All the values in the table below come from calculations, not measurements: WC in FLEUR was used to work out the net spin moment per atom and density of states near the Fermi level of 16 films with (111) faces. Note for beginners: the structures were not relaxed with the same method. That step was done beforehand with PBEsol.

```
crystal        crystal structure                     film  net moment per atom (μB)  DOS within 0.2 eV of the Fermi level (states/eV per atom)
Fe(111)                      bcc                    5.6 Å                     2.294                                                      1.498
Fe3Pt(111)            Cu3Au type                    6.4 Å                     2.192                                                      1.304
Fe3Ni(111)            Cu3Au type                    6.0 Å                     2.093                                                      1.213
GaFe3(111)            Cu3Au type                    8.3 Å                     1.718                                                      0.995
Fe3Ge(111)            Cu3Au type                    8.3 Å                     1.648                                                      0.698
Co(111)                      fcc                   18.0 Å                     1.636                                                      1.070
FeCo(111)                      –   8 Å, Co at the surface                     1.333                                                      1.569
Mn3Ge(111)            Cu3Au type                    8.3 Å                     1.330                                                      1.317
FeNi3(111)            Cu3Au type                    6.0 Å                     1.213                                                      0.979
Ni(111)                      fcc                    8.0 Å                     0.641                                                      1.734
ZrTi(111)                      –  10 Å, Ti at the surface                     0.500                                                      1.631
VNi2Si3(111)                   –   12 Å, V at the surface                     0.247                                                      0.597
GaNi3(111)            Cu3Au type                    6.1 Å                     0.204                                                      1.058
Mo3Se2O4(111)                  –   8 Å, Se at the surface                     0.198                                                      0.543
Mo3S2O4(111)                   –    8 Å, S at the surface                     0.183                                                      0.661
FeRu(111)                      –   8 Å, Ru at the surface                     0.029                                                      1.522
```

The largest net spin moment per atom in this table is that of Fe(111), 2.294 μB, while the smallest is that of FeRu(111), 0.029 μB. There is no clear link between the net spin moment per atom and the density of states near the Fermi level among these crystals. If we pick out the 8 crystals that contain iron, their average net spin moment per atom is 1.565 μB. For the others, it is 0.617 μB.